**Calculated Debye temperature, elastic constant C12 and elastic constant C44 of crystals of space group R3**

So far, 11 crystals of space group R3 have been calculated with MACE-MPA-0 in MACE, and their Debye temperature, elastic constant C12 and elastic constant C44 are listed in the table.

```
crystal	elastic Debye temperature (K)	C12 (GPa)	C44 (GPa)
Hf2ZnCdO6	297	136	19.57
Zr3Sn3N8	278	80	23.07
Ni4Si3Ge	416	132	47.78
ScRu2BiO6	327	155	51.47
AlCuSn2O6	480	152	54.45
Ni8Si7Ge	448	139	56.79
LiTa2AgO6	413	61	57.70
Mg2TiSnO6	600	124	65.99
AlGa5N6	630	106	84.76
LuAl3O6	638	161	98.54
Cr3MoSi4	600	109	111.39
```

In general, the elastic constant C44 is higher where the Debye temperature is higher, with some exceptions. Against this trend, AlCuSn2O6 has a higher Debye temperature than LiTa2AgO6 (480 K and 413 K), but its elastic constant C44 of 54.45 GPa is lower than the 57.70 GPa of LiTa2AgO6. Among these crystals, Cr3MoSi4 has the highest elastic constant C44 (111.39 GPa) and Hf2ZnCdO6 the lowest (19.57 GPa). On average, the elastic constant C44 comes to 79.25 GPa for the 3 crystals that contain aluminium, against 54.22 GPa for the rest.